### Crystals of four elements: mean nearest-neighbour distance, minimum direct gap and formation energy

The table below lists the mean nearest-neighbour distance, minimum direct gap and formation energy of 6 crystals of four elements, all calculated with PBEsol in GPAW.

```
crystal,structure,mean nearest-neighbour distance (Å),minimum direct gap (eV),formation energy (eV/atom)
K4NiPdAs4,C2/m,2.7346,0.26,-0.445
Al5InSb4As2,Cm,2.5621,0.54,-0.181
Rb2GaAuF6,Fm-3m,2.2117,0.53,-2.222
CsNaGeCl6,F-43m,2.5032,1.46,-1.337
TiPbSeO2,P4mm,2.1644,1.16,-1.807
CsInP2S6,Imm2,2.2869,1.59,-0.491
```

The formation energy ranges from -2.222 eV/atom for Rb2GaAuF6 to -0.181 eV/atom for Al5InSb4As2. As a rule, though not without exceptions, the crystals whose mean nearest-neighbour distance is larger are also those whose formation energy is higher. Not every pair follows this rule. With 2.7346 Å against 2.5621 Å, K4NiPdAs4 has a larger mean nearest-neighbour distance than Al5InSb4As2, but its formation energy is lower: -0.445 eV/atom compared with -0.181 eV/atom.